## Computed density, lattice parameter c and mean nearest-neighbour distance for crystals of space group P31m

Using r2SCAN+D4 in the unnamed code, we calculated the density, lattice parameter c and mean nearest-neighbour distance of 6 crystals of space group P31m, and the results are collected in the table below. The mean atomic mass needs no calculation of this kind, as it follows from the formula alone.

```
crystal        density (g/cm³)  c (Å)  mean atomic mass (u)  mean nearest-neighbour distance (Å)
In6As5N                  5.833  6.824                  89.8                               2.4339
Mg3Zn2CdSe6              4.340  6.756                  65.8                               2.5014
Mg3Zn2CdSe3S3            3.833  6.567                  54.1                               2.4152
B6P5N                    3.078  5.112                  19.5                               1.7961
Mg3Zn2CdTe6              4.702  7.353                  90.1                               2.7038
MgZn3Cd2O6               5.739  5.378                  45.1                               1.9863
```

Mg3Zn2CdTe6 has the largest lattice parameter c in the table, 7.353 Å, and B6P5N the smallest lattice parameter c, 5.112 Å. Sorting the crystals by lattice parameter c puts them in exactly the same order as sorting them by mean atomic mass, with no exceptions.

Calculations of this kind cannot tell us whether all of these crystals can actually be made, and some of them exist only on paper.